## Computed elastic constant C11 and elastic constant C12 of crystals that contain germanium

Listed here are 18 crystals that contain germanium with their elastic constant C11 and elastic constant C12. These are calculated values, obtained with MACE-MPA-0+D3(BJ) in MACE 0.3.16, not measurements.

```
crystal        structure  C11 (GPa)  C12 (GPa)
CaCu2GeTe4           I-4         47         40
GePbAsP              R3m         51         24
La2GeI2             R-3m         54         18
La2GeBr2            R-3m         54         21
MgCu2GeTe4           I-4         57         41
La2GeCl2            R-3m         70         28
GeSn4Se10          P-3m1         90         30
Mg2GeO4            I-42d        104         76
Ca3GeO             Pm-3m        119         31
Zn4SiGeO8            I-4        148        108
ZrGeO4           P-42_1m        242        165
ZrNiGe      half-Heusler        258        116
SiGe5N8              I-4        276        156
GeC          zinc blende        279        129
HfZn2GeO6             R3        285        143
GeO2              rutile        293        159
ZrHfGe2O8            I-4        400        153
Hf2SiGeO8            I-4        422        173
```

Among these crystals the elastic constant C11 is highest for Hf2SiGeO8 and lowest for CaCu2GeTe4, with values of 422 GPa and 47 GPa. The elastic constant C11 and the elastic constant C12 tend to go together here. Where the elastic constant C11 is higher, the elastic constant C12 is mostly higher as well. One exception is HfZn2GeO6. Its elastic constant C11 is higher than that of ZrGeO4 (285 GPa against 242 GPa), yet its elastic constant C12 is lower (143 GPa against 165 GPa). It should be kept in mind that not every crystal listed here is known to be makeable. Some have so far been studied only in calculations.